Using Quantum ESPRESSO 7.5 with PBE, we calculated the mean nearest-neighbour distance and work function of 10 films that contain copper. The table summarizes the values.

| crystal | crystal structure | film | mean nearest-neighbour distance (Å) | work function (eV) |
|---|---|---|---|---|
| NiCu3(110) | Pmmm | 8.3 Å | 2.499 | 4.88 |
| NiCu2Ag(10-10) | P-3m1 | 9.2 Å | 2.515 | 4.72 |
| Ta2AlCu(110) | Pmmm | 4.6 Å | 2.688 | 4.68 |
| Al2NiCu(110) | P4/mmm | 10.4 Å | 2.494 | 4.67 |
| Cu2Sb(100) | – | 8 Å, Cu at the surface | 2.558 | 4.66 |
| CoCu3Ag(010) | Imm2 | 3.7 Å | 2.523 | 4.56 |
| GaCu3(0001) | P6_3/mmc | 4.3 Å | 2.615 | 4.53 |
| LiCuPd2(110) | Heusler | 8.5 Å | 2.569 | 4.46 |
| Al3Cu(111) | Cu3Au type | 4.5 Å | 2.752 | 4.24 |
| In2Cu3Au3Sb4(10-10) | – | 11 Å, In at the surface | 2.696 | 4.01 |

The mean nearest-neighbour distance and the work function mostly move in opposite directions. A crystal with a larger mean nearest-neighbour distance usually has a smaller work function. One exception: Ta2AlCu(110) has a larger mean nearest-neighbour distance than CoCu3Ag(010) (2.688 Å against 2.523 Å), while the work function of Ta2AlCu(110) is larger (4.68 eV against 4.56 eV). The mean nearest-neighbour distance ranges from 2.494 Å for Al2NiCu(110) to 2.752 Å for Al3Cu(111).